## Calculated effective hole mass, formation energy and mean nearest-neighbour distance for crystals that contain phosphorus

These 16 crystals that contain phosphorus are listed with their effective hole mass, formation energy and mean nearest-neighbour distance, which we calculated with r2SCAN in VASP.

```
crystal              hole mass (mₑ)  formation energy (eV/atom)  mean nearest-neighbour distance (Å)
SrCa2P2 (P-3m1)                0.78                       -1.34                               2.9244
K4CdP2 (R-3m)                  2.37                       -0.47                               2.9159
CsSnP (P4/nmm)                 1.11                       -0.11                               2.7314
Mg3AsP (Cmme)                  0.54                       -0.62                               2.6055
In6AsP5 (C222)                 0.14                       -0.37                               2.5644
MgPbP2 (I-42d)                 0.21                       -0.22                               2.5618
Al2Ga2SbAs2P (Aem2)            0.21                       -0.45                               2.4476
Al5Sb2P3 (Cm)                  0.32                       -0.49                               2.4311
Al5As4P (R3m)                  0.31                       -0.65                               2.4287
AlGa3TlP5 (R3m)                0.27                       -0.39                               2.3783
Al4GaAsP4 (Cm)                 0.36                       -0.68                               2.3748
MgAs2P2 (P2_1/c)               0.30                       -0.32                               2.3587
BeIn2P2S (P-6m2)               0.37                       -0.16                               2.3392
PtP2 (Pa-3)                    0.22                       -0.80                               2.2522
B3AsP2 (Cmc2_1)                0.32                       -0.34                               1.9716
B6AsP5 (Cm)                    0.26                       -0.42                               1.9651
```

CsSnP has the highest formation energy in the table, -0.11 eV/atom, while SrCa2P2 has the lowest, -1.34 eV/atom. In this table, mean nearest-neighbour distance and formation energy show no clear relation.